This table covers 14 point defects in crystals that contain hydrogen. Their maximum gap near the Fermi level and maximum shift of a host atom were calculated with r2SCAN using VASP 6.6.1.

| crystal | crystal structure | defect | max. gap near the Fermi level (eV) | max. shift of a host atom (Å) |
|---|---|---|---|---|
| KPH2SO3 | Cm | H vacancy, cell of 31 atoms | 4.964 | 0.37 |
| NaHO | P2_1/m | O vacancy, cell of 23 atoms | 4.051 | 0.83 |
| KH | rock salt | K interstitial, cell of 33 atoms | 3.846 | 0.58 |
| H4NF | P6_3mc | H vacancy (site 2 of 2), cell of 35 atoms | 3.707 | 0.61 |
| CsCaH3 | cubic perovskite | Li interstitial, cell of 41 atoms | 3.559 | 0.38 |
| LiHS | Pmc2_1 | H vacancy (site 1 of 2), cell of 23 atoms | 3.202 | 0.09 |
| CsRbH2 | P4/mmm | Cs interstitial, cell of 33 atoms | 2.688 | 0.88 |
| NaH | rock salt | H vacancy, cell of 53 atoms | 2.501 | 0.05 |
| MnH4Cl2O2 | C2/m | Cu interstitial, cell of 37 atoms | 2.486 | 1.07 |
| CaMg3H8 | Immm | Mg vacancy (site 2 of 2), cell of 23 atoms | 2.312 | 0.83 |
| ZnH8Br2N4 | C2/m | N-on-Br antisite, cell of 30 atoms | 1.998 | 0.91 |
| KH2N | P2_1/m | H vacancy, cell of 31 atoms | 1.432 | 0.83 |
| YH2Cl | P6/mmm | Y interstitial, cell of 33 atoms | 0.636 | 0.54 |
| CaGaGeH | P3m1 | H interstitial, cell of 37 atoms | 0.510 | 0.14 |

Between the H interstitial in CaGaGeH, at 0.510 eV, and the H vacancy in KPH2SO3, at 4.964 eV, lie all other maximum gaps near the Fermi level of the table. Across these crystals, maximum gaps near the Fermi level and maximum shifts of a host atom vary without evident connection. Similar maximum gap near the Fermi level does not imply similar maximum shift of a host atom: the H vacancy in NaH (2.501 eV, 0.05 Å) and the Cu interstitial in MnH4Cl2O2 (2.486 eV, 1.07 Å) show this.